The table covers 10 zinc-doped crystals. Their distance to the site's neighbours and substitution energy were obtained from calculations with r2SCAN+D3(BJ) in the unnamed plane-wave code.

```
crystal	crystal structure	defect	mean distance to neighbours (Å)	substitution energy (eV)
HfS2	CdI2 type	Zn-doped, cell of 27 atoms	2.54	6.3
Al4Se3S	P3m1	Zn-doped, cell of 32 atoms	2.46	1.2
GaIn3AsP3	Cm	Zn-doped, cell of 32 atoms	2.39	0.8
BaMgAgGe2	I-4m2	Zn-doped, cell of 45 atoms	2.70	0.7
Ga4Te3S	Cm	Zn-doped, cell of 32 atoms	2.56	0.7
InHg	R-3m	Zn-doped, +2.4% biaxial strain in the (0001) plane, cell of 32 atoms	2.88	0.4
In3Te4	R-3m	Zn-doped, cell of 28 atoms	2.91	0.4
Ga3InCu4O8	P2/m	Zn-doped, cell of 32 atoms	1.92	0.4
Al3GaP2N2	P3m1	Zn-doped, cell of 32 atoms	2.11	0.3
Mg2Ga3Ru	R-3m	Zn-doped, cell of 24 atoms	2.79	0.0
```

Sorting by distance to the site's neighbours leaves the substitution energy without a recognizable pattern. Of the entries, 3 contain sulfur. Their mean substitution energy is 2.7 eV, compared with 0.4 eV for the remainder. Charge state: neutral. Reservoir for exchanged atoms: the pure elements.